Each row is one of 6 crystals of four elements, with its volume per atom, density of states near the Fermi level and elastic constant C33 as calculated with PBE in SIESTA.

```
crystal	volume per atom (Å³)	DOS within 0.2 eV of the Fermi level (states/eV per atom)	C33 (GPa)
Ca4Li2ZnCd (R-3m)	27.49	0.91	53.85
VWCO (P3m1)	11.73	0.90	503.76
NbWCO (P3m1)	12.91	0.86	525.34
Ca4Li2CdHg (R-3m)	27.41	0.86	60.97
NbAlCoRu (P4mm)	14.12	0.74	332.73
CaCdGeSe3 (P-6)	27.75	0.49	86.42
```

If we look down the elastic constant C33 column, NbWCO has the highest elastic constant C33, 525.34 GPa, while Ca4Li2ZnCd has the lowest elastic constant C33, 53.85 GPa. There's a trend here: go to a higher elastic constant C33 and the volume per atom tends to be smaller. Not every pair fits. With 525.34 GPa, NbWCO has a higher elastic constant C33 than VWCO (503.76 GPa), and still its volume per atom of 12.91 Å³ is larger than that of VWCO, 11.73 Å³. On average, the 3 crystals that contain calcium come to an elastic constant C33 of 67.08 GPa, while the remaining crystals average 453.94 GPa.